For 9 crystals that contain titanium, the table gives the volume per atom and effective hole mass as calculated with PBEsol. The calculations were run in the unnamed code.

| crystal | volume per atom (Å³) | hole mass (mₑ) |
|---|---|---|
| Ba2Ti3SnO9 (P4/mmm) | 12.298 | 1.194 |
| ZrTi3O8 (P2) | 10.665 | 2.184 |
| Zr2TiZn3N6 (P31m) | 11.563 | 0.470 |
| MgTiTa2O8 (P2) | 10.928 | 2.010 |
| Zr2TiSiO8 (Cmm2) | 10.814 | 2.338 |
| TiSnPb2O6 (P4mm) | 13.163 | 0.577 |
| LaTiNO2 (Pmma) | 12.057 | 0.421 |
| ZrTiZn2O6 (R3) | 10.851 | 2.470 |
| Zr3TiNi4Ge4 (P-43m) | 15.997 | 0.658 |

The effective hole mass ranges from 0.421 mₑ for LaTiNO2 to 2.470 mₑ for ZrTiZn2O6. Across most of the table, the crystals with a larger effective hole mass are the ones with a smaller volume per atom. One exception is Zr3TiNi4Ge4 compared with LaTiNO2: its effective hole mass is larger, 0.658 mₑ against 0.421 mₑ, but its volume per atom of 15.997 Å³ is larger than the 12.057 Å³ of LaTiNO2.